### Table of density of states near the Fermi level and maximum atomic spin moment for crystals that contain iron

For 9 crystals that contain iron, the table gives the density of states near the Fermi level and maximum atomic spin moment. The values come from calculations with PBE, carried out in VASP.

| crystal | structure | DOS within 0.2 eV of the Fermi level (states/eV per atom) | max. spin moment of an atom (μB) |
|---|---|---|---|
| CaFe2PbO6 | P4/mmm | 0.2 | 2.92 |
| La2FeCoO6 | P4/mmm | 0.5 | 2.84 |
| Fe5NiGeSn | Amm2 | 0.7 | 2.35 |
| CrFeCN | P3m1 | 0.7 | 1.33 |
| ZnFeO2 | P4/mmm | 0.5 | 2.85 |
| FeSi | NiAs type | 0.7 | 0.89 |
| ScFe2RuO6 | R3 | 0.4 | 3.61 |
| FeHgPt2 | P4/mmm | 0.6 | 3.07 |
| Ba2VFeO6 | P4/mmm | 0.3 | 3.27 |

On the whole, the crystals with the higher density of states near the Fermi level are those with the smaller maximum atomic spin moment. The tendency does not hold for ScFe2RuO6 and CaFe2PbO6. Although the density of states near the Fermi level is higher for ScFe2RuO6, at 0.4 states/eV per atom compared with 0.2 states/eV per atom, its maximum atomic spin moment of 3.61 μB is larger than the 2.92 μB of CaFe2PbO6. A mean density of states near the Fermi level of 0.4 states/eV per atom holds for the 5 crystals that contain oxygen. The rest have a mean of 0.7 states/eV per atom.